The table below lists the substitution energy, change in volume per atom and distance to the site's neighbours of 8 point defects in crystals that contain silicon, calculated with PET-MAD-S 1.6 in UPET.

| crystal | crystal structure | defect | substitution energy (eV) | change in volume (%) | mean distance to neighbours (Å) |
|---|---|---|---|---|---|
| Si9C | R3m | N-doped, cell of 40 atoms | -1.67 | 2.71 | 1.6804 |
| SiGe | P1 | P-doped, cell of 48 atoms | 0.10 | -0.53 | 2.3586 |
| SiGe3 | R3m | Al-doped, cell of 64 atoms | 0.00 | 0.12 | 2.4384 |
| Si3Ge2 | C2/m | In-doped, cell of 40 atoms | 0.73 | 1.20 | 2.5574 |
| CaSi | Cmcm | Sb-doped, cell of 32 atoms | -0.45 | 1.40 | 2.6856 |
| Li4HgRh2Si | R3m | In-doped, cell of 32 atoms | 0.60 | 3.08 | 2.7173 |
| SrSi2 | P4_332 | Bi-doped, cell of 24 atoms | 0.67 | 4.72 | 2.7661 |
| SiGeSn | P3m1 | Bi-doped, cell of 24 atoms | 0.88 | 3.06 | 2.8063 |

Taken as a whole, the table shows a tendency for the substitution energy to be higher in crystals whose distance to the site's neighbours is larger. Sb-doped CaSi goes against this trend. Its distance to the site's neighbours is larger than that of P-doped SiGe, 2.6856 Å against 2.3586 Å. Yet its substitution energy is lower, -0.45 eV against 0.10 eV. The substitution energy is highest for Bi-doped SiGeSn and lowest for N-doped Si9C, with values of 0.88 eV and -1.67 eV. Sb-doped CaSi and In-doped Li4HgRh2Si differ little in distance to the site's neighbours (2.6856 Å and 2.7173 Å) but clearly in substitution energy (-0.45 eV and 0.60 eV). All defects here are neutral. Their energies refer to atoms exchanged with the pure elements.